Crystals of space group P4mm that contain oxygen: band gaps

Listed below are 16 crystals of space group P4mm that contain oxygen with their band gaps. These are calculated values, obtained with PBE in GPAW 26.7.0. The structures were not relaxed in these calculations but had been relaxed with PBEsol before. The column for mean atomic mass requires no calculation, since it follows from the formula.

```json
[
  {"crystal": "SrMgTi2O6", "mean atomic mass (u)": 30.4, "band gap (eV)": 2.256},
  {"crystal": "CaTiO3", "mean atomic mass (u)": 27.2, "band gap (eV)": 2.251},
  {"crystal": "LiTaO3", "mean atomic mass (u)": 47.2, "band gap (eV)": 2.227},
  {"crystal": "NaLaTiSnO6", "mean atomic mass (u)": 42.4, "band gap (eV)": 2.004},
  {"crystal": "SrTiO3", "mean atomic mass (u)": 36.7, "band gap (eV)": 1.926},
  {"crystal": "LiNbO3", "mean atomic mass (u)": 29.6, "band gap (eV)": 1.867},
  {"crystal": "SrTiSnPbO6", "mean atomic mass (u)": 55.7, "band gap (eV)": 1.812},
  {"crystal": "KNbO3", "mean atomic mass (u)": 36.0, "band gap (eV)": 1.418},
  {"crystal": "SrTi2SnO6", "mean atomic mass (u)": 39.8, "band gap (eV)": 1.298},
  {"crystal": "WTeO6", "mean atomic mass (u)": 50.9, "band gap (eV)": 0.465},
  {"crystal": "BaNb2PbO6", "mean atomic mass (u)": 62.6, "band gap (eV)": 0.000},
  {"crystal": "VPbO3", "mean atomic mass (u)": 61.2, "band gap (eV)": 0.000},
  {"crystal": "CoBiO3", "mean atomic mass (u)": 63.2, "band gap (eV)": 0.000},
  {"crystal": "BaSrTiNbO6", "mean atomic mass (u)": 46.2, "band gap (eV)": 0.000},
  {"crystal": "ReMoO6", "mean atomic mass (u)": 47.3, "band gap (eV)": 0.000},
  {"crystal": "KSnO3", "mean atomic mass (u)": 41.2, "band gap (eV)": 0.000}
]
```

The mean atomic mass and the band gap tend to move in opposite directions: crystals with a higher mean atomic mass mostly show a smaller band gap. An exception can be seen in SrTiSnPbO6, whose mean atomic mass (55.7 u) is higher than that of KSnO3 (41.2 u), while its band gap (1.812 eV) is larger than that of KSnO3 (0.000 eV).